The volume per atom and density of 11 crystals that contain niobium were calculated with PBE+D3(BJ) in VASP, and the results are collected in the following table. Only the mean atomic mass does not stem from the calculations, since the formula already determines it.

| crystal | volume per atom (Å³) | mean atomic mass (u) | density (g/cm³) |
|---|---|---|---|
| Nb2O5 (C2/c) | 12.094 | 37.97 | 5.21 |
| NbW2S6 (Cm) | 17.581 | 72.55 | 6.85 |
| Ta3NbS8 (Imm2) | 18.368 | 74.35 | 6.72 |
| NbS2 (R3m) | 18.488 | 52.34 | 4.70 |
| NbMoSe2S2 (Cm) | 18.805 | 68.49 | 6.05 |
| ZrHfTaNbS8 (P2/m) | 19.786 | 66.67 | 5.60 |
| TiNbSnS6 (Cm) | 19.827 | 50.20 | 4.20 |
| Nb2TeS3 (P-3m1) | 20.284 | 68.27 | 5.59 |
| Nb2W2TeSe7 (Cm) | 20.973 | 102.82 | 8.14 |
| NbSn2Se3S3 (P3m1) | 22.387 | 73.71 | 5.47 |
| Nb2BiSbCl16 (C2) | 28.695 | 54.19 | 3.14 |

The density and the mean atomic mass tend to rise together: where the density is higher, the mean atomic mass is usually higher too. Nb2O5 and Nb2BiSbCl16 go against this tendency. Nb2O5 has the higher density (5.21 g/cm³ against 3.14 g/cm³), yet its mean atomic mass is lower: 37.97 u against 54.19 u. Why is Nb2BiSbCl16 less dense than Nb2O5 when its atoms are heavier? The answer is the room those atoms take up. With a volume per atom of 28.695 Å³, against 12.094 Å³ for Nb2O5, the denominator in mean atomic mass over volume per atom grows by more than the numerator, and the density of Nb2BiSbCl16 comes out lower. Of all the crystals in the table, Nb2W2TeSe7 has the highest density, 8.14 g/cm³, and Nb2BiSbCl16 the lowest, 3.14 g/cm³.